Crystals of space group P6_3/mmc: calculated bulk modulus and mean nearest-neighbour distance

Each row of the table below is one of 13 crystals of space group P6_3/mmc. The columns give the bulk modulus and mean nearest-neighbour distance, which we calculated with PBEsol in VASP.

```
crystal  bulk modulus (GPa)  mean nearest-neighbour distance (Å)
BaAuBi                   45                                 3.09
Mg3Be                    49                                 2.87
CsLiS                    27                                 2.82
KBeSb                    33                                 2.82
YP                       70                                 2.74
ScInSe3                  61                                 2.65
Li2CuSb                  47                                 2.63
NbP                     147                                 2.43
Hf2RuC                  206                                 2.39
HfC                     200                                 2.20
LaAl3C3                 149                                 2.13
GaInO3                  186                                 1.99
WN2                     380                                 1.63
```

When we sorted the crystals by bulk modulus, the mean nearest-neighbour distance mostly went the other way: where the bulk modulus was higher, the mean nearest-neighbour distance was usually smaller. Not all crystals followed this. Compared with CsLiS, BaAuBi had a higher bulk modulus, 45 GPa against 27 GPa, and still a larger mean nearest-neighbour distance, 3.09 Å against 2.82 Å. The bulk modulus was highest for WN2 at 380 GPa and lowest for CsLiS at 27 GPa.